Defect formation energy and maximum shift of a host atom for a set of hydrogen interstitials in crystals that contain silicon

This table holds calculated values of the defect formation energy and maximum shift of a host atom for 15 hydrogen interstitials in crystals that contain silicon, obtained with SevenNet-0 in SevenNet 0.13.0.

```
crystal    crystal structure                                                                    defect  defect formation energy (eV)  max. shift of a host atom (Å)
ThCr2Si2              I4/mmm                                          H interstitial, cell of 26 atoms                        -0.532                           0.31
SiGeSnO6                  P1                                          H interstitial, cell of 28 atoms                        -0.323                           0.42
Ta2Si                 I4/mcm                                          H interstitial, cell of 25 atoms                        -0.234                           0.06
Hf2V2SiGe               P4mm                                          H interstitial, cell of 25 atoms                        -0.042                           0.05
CrSi                   P2_13                                          H interstitial, cell of 33 atoms                         0.091                           0.12
Ni3Si             Cu3Au type                                          H interstitial, cell of 33 atoms                         0.200                           0.03
SiSn3O8                 Cmmm                                          H interstitial, cell of 25 atoms                         0.643                           0.35
Si2Ge13Sn               P3m1                                          H interstitial, cell of 65 atoms                         0.684                           0.50
SiGe5Sn2                P3m1                                          H interstitial, cell of 33 atoms                         0.693                           0.38
CoNiSi4               P4/mmm                                          H interstitial, cell of 25 atoms                         0.726                           0.20
Si7Ge                    R3m  H interstitial, +1% biaxial strain in the (0001) plane, cell of 33 atoms                         0.768                           0.32
SiGe                    R-3m                                          H interstitial, cell of 53 atoms                         0.794                           0.24
Si                   diamond                                          H interstitial, cell of 33 atoms                         0.864                           0.34
WSi2                  I4/mmm                                          H interstitial, cell of 28 atoms                         1.249                           0.12
SiO2                P4_12_12                                          H interstitial, cell of 25 atoms                         2.374                           0.02
```

In this table, the defect formation energy does not follow the maximum shift of a host atom in any clear way. Of the crystals in the table, 4 contain tin. Their mean maximum shift of a host atom is 0.41 Å, that of the others 0.16 Å.

Defect energies refer to neutral defects, with atoms exchanged with the pure elements.